Below are the surface energy and mean nearest-neighbour distance of 15 films that contain nickel. Each value was computed with MACE-MPA-0 in MACE.

| crystal | crystal structure | film | surface energy (J/m²) | mean nearest-neighbour distance (Å) |
|---|---|---|---|---|
| Co3Ni(110) | P4/mmm | 5.2 Å | 2.6 | 2.4499 |
| VNi2(100) | Immm | 3.7 Å | 2.5 | 2.3591 |
| FeNiB2(100) | Pmn2_1 | 4.6 Å | 2.5 | 1.9285 |
| FeNiSi2(010) | Pmn2_1 | 10.6 Å | 2.4 | 2.2833 |
| AlNi3(311) | Cu3Au type | 4.2 Å | 2.4 | 2.4062 |
| FeNi(110) | P4/mmm | 3.5 Å | 2.1 | 2.4238 |
| NiCu(110) | P4/nmm | 7.0 Å | 2.0 | 2.4543 |
| MnNi(110) | P4/mmm | 10.2 Å | 1.7 | 2.4862 |
| Ni2Si(110) | antifluorite | 9.4 Å | 1.6 | 2.2797 |
| NiPtSi2(100) | Pmn2_1 | 5.3 Å | 1.6 | 2.3322 |
| AlNi(11-20) | P3m1 | 8.2 Å | 1.5 | 2.3591 |
| NiCu4(001) | C2/m | 10.9 Å | 1.5 | 2.4982 |
| Al5Ni2(11-20) | R-3m | 5.6 Å | 1.2 | 2.4334 |
| NiBi(11-20) | NiAs type | 6.2 Å | 0.8 | 2.6338 |
| ZnNiSe2(11-20) | R-3m | 3.6 Å | 0.3 | 2.3449 |

No crystal in the table exceeds the surface energy of Co3Ni(110), which is 2.6 J/m², and none falls below that of ZnNiSe2(11-20), which is 0.3 J/m². The table shows no clear relation between surface energy and mean nearest-neighbour distance. Among the 3 crystals that contain iron, the surface energy averages 2.3 J/m², and among the others it averages 1.6 J/m².